**Crystals of space group I-42d: computed static permittivity, refractive index and effective electron mass**

Collected here are the static permittivity, refractive index and effective electron mass of 7 crystals of space group I-42d, as obtained from PBE calculations in VASP.

```
crystal	static relative permittivity	long-wavelength refractive index	electron mass (mₑ)
Hf2GeN4	30.48	2.735	0.57
ZnBeS2	8.59	2.372	0.40
ZnBeO2	9.20	1.964	0.36
LiInS2	8.23	2.231	0.31
Ge2SiN4	11.00	2.325	0.29
AlCuS2	8.67	2.567	0.21
ZnBeSe2	9.40	2.571	0.17
```

Comparing effective electron mass with static permittivity across the table reveals no clear pattern. At one end of the range lies Hf2GeN4, with an effective electron mass of 0.57 mₑ. At the other lies ZnBeSe2, with 0.17 mₑ.